The table below lists the band gap and ionisation energy of 18 films with (100) faces, calculated with LDA in GPAW 26.7.0. Each crystal structure was first relaxed with PBE, and the calculations were then performed on the relaxed structures.

```
crystal,crystal structure,film,band gap (eV),ionisation energy (eV)
BeO(100),P4_2/mnm,4.6 Å,6.0,6.64
KAlF4(100),I-4m2,14.6 Å,5.9,9.22
Li2SO4(100),P2_1/c,8.1 Å,5.8,7.46
BaClF(100),P4/nmm,8.9 Å,5.1,6.60
CO2(100),P4_12_12,4.1 Å,4.7,7.93
SiO2(100),P4_12_12,10.2 Å,2.2,7.37
Al5P4N(100),Imm2,7.5 Å,1.4,5.82
AlGaWO6(100),P-42_1m,9.2 Å,1.3,7.86
AlGa4P5(100),Imm2,7.8 Å,1.3,5.58
SnPbSe2(100),P4/nmm,4.3 Å,1.2,4.99
Cd2HgTe3(100),I-4m2,7.1 Å,1.1,5.35
Si(100),C2/m,"10.4 Å, H-capped",1.1,4.97
ZnO(100),P4_2/mnm,11.2 Å,1.0,6.18
YTeF(100),P4/nmm,10.1 Å,0.9,4.63
LiP5(100),Pna2_1,5.2 Å,0.6,4.75
Te5Se(100),C2,11.7 Å,0.5,5.21
Al3As2N(100),I-4m2,9.4 Å,0.4,4.89
SiGe2Pb(100),Pmn2_1,8.4 Å,0.2,4.77
```

At the top of the range for ionisation energy is KAlF4(100), with 9.22 eV. At the bottom is YTeF(100), with 4.63 eV. Crystals with a higher ionisation energy tend to have a larger band gap as well, although the trend is not perfect. CO2(100) and BeO(100) go against this tendency. The ionisation energy is higher for CO2(100) (7.93 eV) than for BeO(100) (6.64 eV), whereas the band gap of CO2(100), 4.7 eV, is smaller than that of BeO(100), 6.0 eV. The mean ionisation energy is 7.24 eV among the 6 crystals that contain oxygen and 5.56 eV among the remainder.